### Table of work function and mean nearest-neighbour distance for films that contain hafnium

Values of work function and mean nearest-neighbour distance for 15 films that contain hafnium. They were calculated in VASP 6.6.1 with r2SCAN.

```
crystal,crystal structure,film,work function (eV),mean nearest-neighbour distance (Å)
SrHfSb2(11-20),R-3m,6.3 Å,3.7,2.956
Zr5HfAgAu2(100),Fmm2,4.6 Å,3.8,2.823
HfRu(110),CsCl type,18.1 Å,4.3,2.743
Hf2Al3(100),Fdd2,9.5 Å,4.0,2.710
HfNi2Sb(10-10),P6_3/mmc,3.6 Å,3.7,2.428
Zr2Hf3N5(010),Immm,4.5 Å,2.7,2.212
ZrHf4N5(010),Immm,6.8 Å,2.1,2.195
HfTa2C3(001),I4/mmm,6.7 Å,3.4,2.188
Zr3HfNbN5(010),Imm2,4.5 Å,2.6,2.186
Hf4NbC3N2(010),Imm2,4.5 Å,2.6,2.180
ZrHfN2(010),C2/m,7.9 Å,4.0,2.157
Hf2TiC3(10-10),P-3m1,11.1 Å,3.6,2.144
HfWC(11-20),P3m1,4.6 Å,3.5,2.098
HfTiN2(10-10),P-3m1,3.6 Å,3.5,2.024
HfB2(11-20),P6/mmm,4.7 Å,4.3,1.997
```

The mean nearest-neighbour distance of SrHfSb2(11-20) is 2.956 Å, the largest here. The mean nearest-neighbour distance of HfB2(11-20) is 1.997 Å, the smallest here. In this table, mean nearest-neighbour distance and work function show no clear relation.